### Calculated net spin moments per atom of crystals of space group R-3

The table lists the net spin moments per atom of 11 crystals of space group R-3, calculated with PBE in VASP. Unlike the other columns, the mean atomic mass came from the formula rather than from the calculations.

| crystal | net moment per atom (μB) | mean atomic mass (u) |
|---|---|---|
| ZnFeC2O6 | 0.400 | 24 |
| IrMo3O8 | 0.376 | 51 |
| LiRuF6 | 0.375 | 28 |
| FeCo3Se8 | 0.220 | 72 |
| FeCo3O8 | 0.210 | 30 |
| FeCo3Te8 | 0.171 | 104 |
| Hf3Co3Ni | 0.100 | 110 |
| La2CuSnO6 | 0.100 | 56 |
| Rb2LiOs2O6 | 0.093 | 59 |
| Y12Cr6In | 0.000 | 79 |
| NiPd3Sb12 | 0.000 | 115 |

Where the net spin moment per atom was larger, the mean atomic mass was usually lower. An exception appeared between FeCo3Te8 and Rb2LiOs2O6. The net spin moment per atom was 0.171 μB for FeCo3Te8 and 0.093 μB for Rb2LiOs2O6, but the mean atomic mass was 104 u and 59 u, so the mean atomic mass of FeCo3Te8 was higher.